### Crystals of space group C2/m that contain germanium: calculated band gaps

We calculated the band gaps of 11 crystals of space group C2/m that contain germanium with GLLB-SC, using GPAW 26.7.0, and the results are collected in the table. For the structures themselves we relied on a previous relaxation with PBEsol. Unlike the other columns, the mean atomic mass needs no calculation beyond the chemical formula.

\begin{tabular}{lrr}
\hline
crystal & mean atomic mass (u) & band gap (eV) \\
\hline
GeSn3O8 & 46.40 & 2.9 \\
HfSiGe4N8 & 43.51 & 2.1 \\
Si2Ge & 42.93 & 0.9 \\
Si3Ge & 39.22 & 0.9 \\
ZrGeO4 & 37.98 & 6.4 \\
Si5Ge & 35.51 & 1.0 \\
Si3Ge2SnN8 & 32.88 & 2.9 \\
SiGe3O8 & 31.16 & 4.4 \\
MgGeO3 & 28.99 & 5.3 \\
Si3GeO8 & 23.74 & 6.4 \\
Al4GeO8 & 23.73 & 6.8 \\
\hline
\end{tabular}

If we separate out the 6 crystals that contain oxygen, their mean band gap is 5.4 eV, against 1.6 eV for the rest. The band gap and the mean atomic mass tend to run against each other. Where the band gap is larger, the mean atomic mass is mostly lower. The tendency does not always hold. For GeSn3O8 the band gap is 2.9 eV, for Si3Ge it is 0.9 eV. The mean atomic mass of GeSn3O8 is 46.40 u, which is higher than the 39.22 u of Si3Ge.